Calculated minimum direct gap and ionisation energy for films that contain selenium

This memo covers 14 films that contain selenium. For each, minimum direct gap and ionisation energy were calculated with r2SCAN, using GPAW.

```
crystal            crystal structure    film  minimum direct gap (eV)  ionisation energy (eV)
SnPb2Te2Se(100)                 Imm2   8.9 Å                     0.73                     4.5
Pb2SeS(100)                   Pmn2_1   8.6 Å                     1.45                     4.7
ZnIn2Se4(101)                  I-42m  15.3 Å                     1.31                     6.1
Zn2BeSeS2(010)                  Imm2  22.2 Å                     3.18                     6.1
Cd3Se2S(100)                    Imm2   8.6 Å                     1.86                     6.1
ZnPbSeS(10-10)                P6_3mc  10.2 Å                     1.58                     5.4
ZnCu2GeSe2S2(010)             Pmn2_1  13.2 Å                     0.91                     5.0
Cd2HgTe2Se(11-20)               P3m1   9.0 Å                     1.36                     5.5
Tl3AsSe2S(010)                    Cm  14.4 Å                     1.32                     4.8
Zn2TeSe(11-20)                  P3m1   8.4 Å                     2.45                     5.8
ZnHgSeS(11-20)                   R3m   4.0 Å                     2.16                     6.0
Ge2SnTe2Se(11-20)               P3m1   6.3 Å                     1.02                     5.1
CdSeO4(100)                   Pmn2_1  13.1 Å                     3.06                     8.2
CdPbTeSe(11-20)                  R3m   8.5 Å                     1.77                     5.1
```

- Crystals with a higher ionisation energy mostly have a larger minimum direct gap as well.
- ZnIn2Se4(101) and CdPbTeSe(11-20) do not fit. With 6.1 eV against 5.1 eV, ZnIn2Se4(101) has the higher ionisation energy. Its minimum direct gap, 1.31 eV, is nonetheless smaller than that of CdPbTeSe(11-20), 1.77 eV.
- Compare also Ge2SnTe2Se(11-20) with Pb2SeS(100). The ionisation energy is higher for Ge2SnTe2Se(11-20) (5.1 eV) than for Pb2SeS(100) (4.7 eV). The minimum direct gap does not follow. It is smaller for Ge2SnTe2Se(11-20) (1.02 eV) than for Pb2SeS(100) (1.45 eV).
- Zn2BeSeS2(010) (6.1 eV) and ZnHgSeS(11-20) (6.0 eV) are close in ionisation energy. Their minimum direct gap values, 3.18 eV and 2.16 eV, are well apart.
- The minimum direct gap ranges from 0.73 eV for SnPb2Te2Se(100) to 3.18 eV for Zn2BeSeS2(010).